How crystals that contain oxygen compare: band gaps

We calculated the band gaps of 14 crystals that contain oxygen. The method was LDA, and the program was FLEUR MaX-R8.1. The results fill the table below. Before these calculations, the structures had been relaxed with PBEsol. The mean atomic mass is simply worked out from the chemical formula, not from the calculations.

| crystal | mean atomic mass (u) | band gap (eV) |
|---|---|---|
| IrO2 (rutile) | 74.7 | 0.000 |
| BiVO4 (I4_1/amd) | 54.0 | 2.491 |
| LaGaO3 (I4/mcm) | 51.3 | 3.401 |
| Sr2LaRuO6 (R-3) | 51.1 | 0.000 |
| HfTiO4 (I4_1/amd) | 48.4 | 3.541 |
| GeTeO4 (Cmmm) | 44.0 | 0.438 |
| AlGaIn2O6 (P-6m2) | 42.2 | 1.768 |
| Sc2CdSnO6 (P-6m2) | 41.7 | 0.000 |
| ZrO2 (fluorite) | 41.1 | 3.284 |
| ZrO2 (I4_1/amd) | 41.1 | 3.849 |
| ZnFeO2 (C2/m) | 38.3 | 0.000 |
| Ca2CuCl2O2 (I4/mmm) | 35.2 | 0.000 |
| MnO2 (P4_2/mnm) | 29.0 | 0.000 |
| Al2CO (P-6m2) | 20.5 | 1.740 |

Does the band gap follow the mean atomic mass here? Not in any clear way. Similar mean atomic mass does not mean similar band gap. Sc2CdSnO6 and ZrO2 (fluorite) show this, with a mean atomic mass of 41.7 u and 41.1 u but a band gap of 0.000 eV and 3.284 eV. Band gaps calculated with LDA are usually smaller than measured ones. Calculations like these cannot tell whether every one of these crystals can actually be made. Some exist only on paper.